# How crystals of space group Cmme that contain arsenic compare in density of states near the Fermi level, lattice parameter a and lattice parameter b

VASP 6.6.1 calculations at the PBE level supplied the density of states near the Fermi level, lattice parameter a and lattice parameter b of the 7 crystals of space group Cmme that contain arsenic collected here.

```
crystal  DOS within 0.2 eV of the Fermi level (states/eV per atom)  a (Å)    b (Å)
Zn3BiAs                                                       0.25   7.82   9.2623
Hg3BiAs                                                       0.34   6.50  10.8064
Cd3SbAs                                                       0.29   8.75   9.7809
Cd3BiAs                                                       0.35   8.27  10.3265
Cu3AsP                                                        0.54   7.63   7.8698
Zn3AsP                                                        0.19   8.01   8.3979
Mg3BiAs                                                       0.27   8.42   9.8959
```

As far as this table goes, lattice parameter b and density of states near the Fermi level appear unrelated. Of all the crystals listed, Hg3BiAs has the largest lattice parameter b (10.8064 Å) and Cu3AsP the smallest lattice parameter b (7.8698 Å). The 4 crystals that contain bismuth have a mean lattice parameter b of 10.0728 Å, against 8.6829 Å for the rest.